## Band gaps: calculated values for crystals of space group P6_3/mmc

The table lists the band gaps of 13 crystals of space group P6_3/mmc, calculated with LDA in ABINIT. The structures were not relaxed with the method used here but were obtained earlier with PBE. The mean atomic mass is obtained from the formula alone and is not an outcome of the calculations.

```
crystal  band gap (eV)  mean atomic mass (u)
Sn                0.00                118.71
TaC               0.00                 96.48
Pt2Si3            0.00                 94.88
InBiO2            0.00                 88.95
LiBeBi            0.84                 74.98
Ge                0.00                 72.63
NaBiO2            0.35                 65.99
ScAgO2            2.11                 46.21
LiBeSb            0.98                 45.90
LiBeAs            1.31                 30.29
Si                0.36                 28.09
AlN               3.30                 20.49
C                 3.19                 12.01
```

The band gap decreases at each step of the series LiBeAs 1.31 eV, LiBeSb 0.98 eV, LiBeBi 0.84 eV, in which only one element changes, moving down a group of the periodic table. As a rule, a larger band gap goes with a lower mean atomic mass, though not in every case. The tendency does not hold for ScAgO2 and Si. The band gap of ScAgO2, 2.11 eV, is larger than that of Si, 0.36 eV, but its mean atomic mass, 46.21 u, is higher than the 28.09 u of Si.